### Band gap and maximum zone-centre phonon frequency without LO shift computed for crystals of four elements

For 13 crystals of four elements, band gap and maximum zone-centre phonon frequency without LO shift were calculated with PBEsol using the unnamed code and are tabulated below. The formula alone gives the mean atomic mass. It is not a calculated result.

\begin{tabular}{lrrr}
\hline
crystal & band gap (eV) & mean atomic mass (u) & max. phonon at Γ, no LO shift (cm⁻¹) \\
\hline
LaZnAuBi2 (P3m1) & 0.000 & 163.84 & 155.5 \\
ZrRu2PbO6 (P4/mmm) & 0.000 & 59.66 & 729.5 \\
ZrHfW2N4 (I-4m2) & 0.000 & 86.68 & 592.5 \\
TaGaCd2As4 (Pmm2) & 0.000 & 96.90 & 256.5 \\
MgGeBiN (P3m1) & 0.000 & 79.98 & 624.8 \\
InAgPBr (P2/m) & 0.000 & 83.39 & 266.6 \\
MgCdSn2P4 (I-4) & 0.853 & 62.25 & 359.9 \\
NaNbSO2 (P4/mmm) & 0.873 & 35.99 & 439.9 \\
KAl4IO6 (P6/mmm) & 1.629 & 30.83 & 1070.0 \\
Li12Ga4SO11 (Amm2) & 1.762 & 20.37 & 693.5 \\
BaCaZr2O6 (Fm-3m) & 3.229 & 45.59 & 838.3 \\
Ba2LaTaO6 (Fm-3m) & 3.504 & 69.05 & 819.5 \\
ScGaAs2O8 (P-4) & 4.065 & 32.71 & 935.3 \\
\hline
\end{tabular}

On the whole, the mean atomic mass is lower where the maximum zone-centre phonon frequency without LO shift is higher. Compared with NaNbSO2, Ba2LaTaO6 has the higher maximum zone-centre phonon frequency without LO shift (819.5 cm⁻¹ against 439.9 cm⁻¹), yet its mean atomic mass of 69.05 u is higher than the 35.99 u of NaNbSO2. Likewise, BaCaZr2O6 has a higher maximum zone-centre phonon frequency without LO shift than Li12Ga4SO11 (838.3 cm⁻¹ against 693.5 cm⁻¹), and its mean atomic mass (45.59 u) is nonetheless higher than that of Li12Ga4SO11 (20.37 u). The highest maximum zone-centre phonon frequency without LO shift belongs to KAl4IO6, at 1070.0 cm⁻¹. The lowest maximum zone-centre phonon frequency without LO shift belongs to LaZnAuBi2, at 155.5 cm⁻¹. The 7 crystals that contain oxygen have a mean maximum zone-centre phonon frequency without LO shift of 789.4 cm⁻¹, the others one of 376.0 cm⁻¹.